Calculated with PBEsol in the unnamed plane-wave code: work function and mean nearest-neighbour distance of 15 films that contain palladium.

\begin{tabular}{lrrrr}
\hline
crystal & crystal structure & film & work function (eV) & mean nearest-neighbour distance (Å) \\
\hline
NiPdSi(010) & Amm2 & 16.9 Å & 5.0 & 2.3256 \\
NiPdSi2(010) & Pmn2\_1 & 5.4 Å & 5.0 & 2.3282 \\
Ni3Pd2PtSi3(010) & Amm2 & 21.0 Å & 4.8 & 2.3351 \\
Ni5Pd(100) & C2/m & 7.5 Å & 4.7 & 2.3900 \\
NiPdGe2(010) & Pmc2\_1 & 6.0 Å & 4.3 & 2.4098 \\
Co4NiPd2(100) & – & 10 Å, Ni at the surface & 4.7 & 2.4212 \\
PdSnS(010) & Pca2\_1 & 12.2 Å & 4.1 & 2.4354 \\
InNi6Pd(110) & – & 8 Å, In at the surface & 4.7 & 2.4443 \\
Th5Ni4Pd6Si10(100) & – & 10 Å, Ni at the surface & 4.0 & 2.4753 \\
PdPtGe2(010) & Pmn2\_1 & 11.4 Å & 4.7 & 2.4876 \\
PdSe(11-20) & NiAs type & 5.7 Å & 5.0 & 2.5082 \\
ZrPd7As2(100) & I4/mmm & 8.1 Å & 4.6 & 2.5291 \\
InNiPdSb(100) & Pmn2\_1 & 7.3 Å & 4.5 & 2.5419 \\
Pd3PtTe2Se2(10-10) & – & 7 Å, Se at the surface & 5.2 & 2.6600 \\
Pd3PtTe4(10-10) & P-3m1 & 3.6 Å & 4.7 & 2.6932 \\
\hline
\end{tabular}

Pd3PtTe2Se2(10-10) has the largest work function in the table, 5.2 eV. Th5Ni4Pd6Si10(100) has the smallest, 4.0 eV. No clear link between work function and mean nearest-neighbour distance appears here.